Change in volume per atom and distance to the site's neighbours of point defects in crystals that contain cadmium

The table below lists the change in volume per atom and distance to the site's neighbours of 15 point defects in crystals that contain cadmium, as calculated with PET-OMat-S in UPET.

| crystal | crystal structure | defect | change in volume (%) | mean distance to neighbours (Å) |
|---|---|---|---|---|
| AlCdBiTe | R3m | Se-doped, cell of 28 atoms | -1.34 | 2.683 |
| CdPb3Se4 | R-3m | Bi-doped, cell of 32 atoms | 0.01 | 3.012 |
| Zn3CdHg2Se6 | Cm | 11.1% Al | 0.45 | 2.474 |
| CdHg2Te3 | P3m1 | Bi-doped, cell of 24 atoms | 0.58 | 2.862 |
| MgZn3Cd2O6 | P3m1 | Cu-doped, cell of 36 atoms | -0.16 | 2.031 |
| Sc2CdS4 | spinel | 12.5% Sb | 4.51 | 2.845 |
| MgCd | P3m1 | 8.33% Li | -0.96 | 3.141 |
| Cd2TeSe | Pmn2_1 | 12.5% Bi | 0.73 | 2.843 |
| Cd6SeS5 | Cm | Te-doped, cell of 24 atoms | 2.84 | 2.799 |
| CdAs2O6 | P-31m | Ge-doped, cell of 27 atoms | 0.30 | 1.913 |
| ZnCd2SeS2 | Imm2 | Au-doped, cell of 30 atoms | 1.11 | 2.645 |
| Cd4HgTe5 | R3m | Ga-doped, cell of 30 atoms | -0.48 | 2.735 |
| ZnCdO2 | P3m1 | Ga-doped, cell of 36 atoms | 0.00 | 1.925 |
| In2CdO4 | spinel | Au-doped, cell of 28 atoms | 0.46 | 2.276 |
| MgCdTe2 | P3m1 | 11.1% In | 0.58 | 2.879 |

For this set, the change in volume per atom and the distance to the site's neighbours appear to be unrelated. The 4 crystals that contain oxygen have a mean distance to the site's neighbours of 2.036 Å, while the others have one of 2.811 Å. The largest distance to the site's neighbours is found for MgCd with 8.33% Li and the smallest for Ge-doped CdAs2O6.